### Calculated volume per atom, density, maximum zone-centre phonon frequency without LO shift and formation energy of crystals of four elements

Using SevenNet 0.13.0 with SevenNet-l3i5, we calculated the volume per atom, density, maximum zone-centre phonon frequency without LO shift and formation energy of 8 crystals of four elements. The table summarizes the values.

| crystal | volume per atom (Å³) | density (g/cm³) | max. phonon at Γ, no LO shift (cm⁻¹) | formation energy (eV/atom) |
|---|---|---|---|---|
| Al3GaIn4S12 (R3) | 20.26 | 4.1 | 346 | -0.6762 |
| NiCuAgPt (Pmmm) | 14.12 | 12.5 | 233 | 0.0391 |
| NaLaZr2O6 (P4/mmm) | 14.38 | 5.1 | 739 | -3.0860 |
| ZnHgPb6S8 (P2/m) | 27.36 | 6.7 | 412 | -0.4692 |
| MgZrInRu (F-43m) | 19.06 | 7.2 | 233 | -0.1659 |
| LuAlGa2O6 (Cm) | 11.79 | 6.2 | 768 | -2.5572 |
| VCr4CuS8 (F-43m) | 17.78 | 3.9 | 368 | -0.7019 |
| HfCrCN (R3m) | 10.54 | 10.1 | 626 | -0.7071 |

The maximum zone-centre phonon frequency without LO shift and the formation energy mostly move in opposite directions. A crystal with a higher maximum zone-centre phonon frequency without LO shift usually has a lower formation energy. Compare ZnHgPb6S8 and Al3GaIn4S12: the maximum zone-centre phonon frequency without LO shift is higher for ZnHgPb6S8 (412 cm⁻¹ as opposed to 346 cm⁻¹), yet the formation energy of ZnHgPb6S8 is higher, at -0.4692 eV/atom against -0.6762 eV/atom.